# Crystals of four elements: maximum atomic spin moment, density of states near the Fermi level and degree of spin polarisation near the Fermi level

The maximum atomic spin moment, density of states near the Fermi level and degree of spin polarisation near the Fermi level given here for 11 crystals of four elements were obtained by calculation, using r2SCAN as implemented in VASP. All crystal structures in this set come from an earlier relaxation with PBE. Unlike the other columns, the mean atomic mass was not calculated but taken from the formula of each crystal.

```
crystal            max. spin moment of an atom (μB)  DOS within 0.2 eV of the Fermi level (states/eV per atom)  degree of spin polarisation (%)  mean atomic mass (u)
La2HfCoO6 (Fm-3m)                             2.691                                                       0.52                              100                  61.1
KFeSeS (Cc)                                   2.681                                                       0.32                              100                  51.5
Li2MnZnO4 (P-6m2)                             3.179                                                       0.46                               97                  24.8
RuSnPb2O6 (I4/m)                              1.481                                                       0.26                               96                  73.0
Mn4AlInC2 (P-6m2)                             2.701                                                       0.42                               59                  48.2
Mn2FeSnC (P4/mmm)                             2.873                                                       0.75                               51                  59.3
V2NiPt3Si2 (Pm)                               1.730                                                       0.53                               21                 100.2
CuAgPtIr (P3m1)                               0.645                                                       0.75                               18                 139.7
TaV2MoSe6 (R3)                                2.154                                                       0.71                               17                  85.3
Cd2FeAgTe4 (Cm)                               3.544                                                       0.34                                7                 112.4
Fe3Mo3GeSn (Pm)                               2.669                                                       0.55                                1                  80.8
```

Looking at the mean atomic mass and the degree of spin polarisation near the Fermi level side by side, one tends to fall as the other rises. Not every pair follows the trend. La2HfCoO6, whose mean atomic mass is higher than that of Mn4AlInC2 (61.1 u versus 48.2 u), has a degree of spin polarisation near the Fermi level of 100 %, which is higher than the 59 % found for Mn4AlInC2. If the table is split into the 3 crystals that contain oxygen and the rest, the mean degree of spin polarisation near the Fermi level is 98 % for the first group and 34 % for the second.